## Change in volume per atom and distance to the site's neighbours of point defects in crystals that contain nitrogen

Using PET-OMAD-S in UPET, change in volume per atom and distance to the site's neighbours were calculated for 10 point defects in crystals that contain nitrogen, and the table gives the results.

```
crystal	crystal structure	defect	change in volume (%)	mean distance to neighbours (Å)
HfTi2CN2	I4/mmm	Se-doped, cell of 30 atoms	5.3	2.431
Zr3HfCN3	I4mm	16.7% O	0.2	2.355
Hf2Ti2C3N	R3m	16.7% B	1.6	2.316
ZrN	rock salt	3.7% Li	-0.5	2.283
TaNb2N3	P-6m2	16.7% O	0.5	2.271
WMoN2	Pmn2_1	6.25% O	0.5	2.238
WN	WC type	5.56% B	0.4	2.194
ScAl2N3	Immm	Sn-doped, cell of 30 atoms	3.0	2.173
GaAlN2	R-3m	25% C	3.9	2.142
TaW5N6	P3m1	5.56% O	-0.4	2.113
```

In this table the change in volume per atom and the distance to the site's neighbours show no clear relation. The 3 crystals that contain tungsten have a mean change in volume per atom of 0.2 %, the others one of 2.0 %. Looking at the change in volume per atom alone, the range runs from −0.5 % for ZrN with 3.7% Li to 5.3 % for Se-doped HfTi2CN2.